On the minimum direct gaps of crystals of space group P2_1/c

The table lists the minimum direct gaps of 8 crystals of space group P2_1/c, calculated with PBE in SIESTA. Before these calculations, the structures were relaxed with r2SCAN. Mean atomic masses are given by the formula of each crystal and are not calculated results.

| crystal | mean atomic mass (u) | minimum direct gap (eV) |
|---|---|---|
| IrAs2 | 114.0 | 1.01 |
| HfSnO4 | 60.2 | 2.50 |
| LaTaO4 | 64.0 | 3.53 |
| NaHSO4 | 17.2 | 5.91 |
| RbBSe3 | 66.6 | 1.70 |
| YNbO4 | 41.0 | 2.09 |
| BaSnS2 | 80.0 | 1.79 |
| NaHSeO4 | 23.9 | 3.73 |

Of the crystals in the table, NaHSO4 has the largest minimum direct gap, 5.91 eV, and IrAs2 the smallest minimum direct gap, 1.01 eV. In most cases, where the minimum direct gap is larger, the mean atomic mass is lower. LaTaO4 and YNbO4 go against this tendency: LaTaO4 has the larger minimum direct gap of the two (3.53 eV against 2.09 eV), yet its mean atomic mass, 64.0 u, is higher than that of YNbO4, 41.0 u.